This table lists 9 crystals of the CsCl type together with their Fermi velocity, mean nearest-neighbour distance and density of states near the Fermi level, each computed with PBE as implemented in GPAW 26.7.0.

```json
[
  {"crystal": "InAu", "mean Fermi velocity (×10⁵ m/s)": 10.8, "mean nearest-neighbour distance (Å)": 3.0312, "DOS within 0.2 eV of the Fermi level (states/eV per atom)": 0.433},
  {"crystal": "CuRu", "mean Fermi velocity (×10⁵ m/s)": 3.7, "mean nearest-neighbour distance (Å)": 2.5624, "DOS within 0.2 eV of the Fermi level (states/eV per atom)": 1.297},
  {"crystal": "PbBi", "mean Fermi velocity (×10⁵ m/s)": 11.1, "mean nearest-neighbour distance (Å)": 3.4589, "DOS within 0.2 eV of the Fermi level (states/eV per atom)": 0.620},
  {"crystal": "SnSb", "mean Fermi velocity (×10⁵ m/s)": 12.6, "mean nearest-neighbour distance (Å)": 3.2812, "DOS within 0.2 eV of the Fermi level (states/eV per atom)": 0.598},
  {"crystal": "InBi", "mean Fermi velocity (×10⁵ m/s)": 11.0, "mean nearest-neighbour distance (Å)": 3.3716, "DOS within 0.2 eV of the Fermi level (states/eV per atom)": 0.618},
  {"crystal": "PtIr", "mean Fermi velocity (×10⁵ m/s)": 3.6, "mean nearest-neighbour distance (Å)": 2.7120, "DOS within 0.2 eV of the Fermi level (states/eV per atom)": 1.539},
  {"crystal": "RhW", "mean Fermi velocity (×10⁵ m/s)": 3.9, "mean nearest-neighbour distance (Å)": 2.7141, "DOS within 0.2 eV of the Fermi level (states/eV per atom)": 1.734},
  {"crystal": "NbAg", "mean Fermi velocity (×10⁵ m/s)": 3.5, "mean nearest-neighbour distance (Å)": 2.8626, "DOS within 0.2 eV of the Fermi level (states/eV per atom)": 0.870},
  {"crystal": "SrMg", "mean Fermi velocity (×10⁵ m/s)": 4.7, "mean nearest-neighbour distance (Å)": 3.6268, "DOS within 0.2 eV of the Fermi level (states/eV per atom)": 0.915}
]
```

A higher Fermi velocity is, for the most part, accompanied by a larger mean nearest-neighbour distance. One exception is SnSb relative to SrMg. The Fermi velocity is 12.6 ×10⁵ m/s for SnSb and 4.7 ×10⁵ m/s for SrMg, but the mean nearest-neighbour distance of SnSb, 3.2812 Å, is smaller than the 3.6268 Å of SrMg. Across the table, the mean nearest-neighbour distance spans from 2.5624 Å in CuRu up to 3.6268 Å in SrMg.